Calculated Fermi velocity, density of states near the Fermi level and mean nearest-neighbour distance of crystals that contain silver

Calculations with revPBE in GPAW 26.7.0 provided the Fermi velocity, density of states near the Fermi level and mean nearest-neighbour distance for the 8 crystals that contain silver in the following table.

```
crystal,mean Fermi velocity (×10⁵ m/s),DOS within 0.2 eV of the Fermi level (states/eV per atom),mean nearest-neighbour distance (Å)
Zr3Ag (Cu3Au type),2.613,1.4,3.132
Cu2AgSn (F-43m),11.399,0.2,2.801
Ni2AgSn (F-43m),5.509,0.6,2.714
TiCu2Ag (F-43m),2.991,0.9,2.690
AlCu2Ag (F-43m),12.267,0.3,2.662
NiCu2Ag (F-43m),5.566,0.5,2.601
AgHgO (P4/mmm),5.059,0.4,2.317
AgAuO (P4/mmm),7.099,0.2,2.291
```

The Fermi velocity ranges from 2.613 ×10⁵ m/s for Zr3Ag to 12.267 ×10⁵ m/s for AlCu2Ag. Across the table, Fermi velocity and density of states near the Fermi level tend to move in opposite directions: where the Fermi velocity is higher, the density of states near the Fermi level is mostly lower. One case against the tendency: AlCu2Ag, with a higher Fermi velocity than AgAuO (12.267 ×10⁵ m/s against 7.099 ×10⁵ m/s), has a density of states near the Fermi level of 0.3 states/eV per atom, which is higher than the 0.2 states/eV per atom of AgAuO.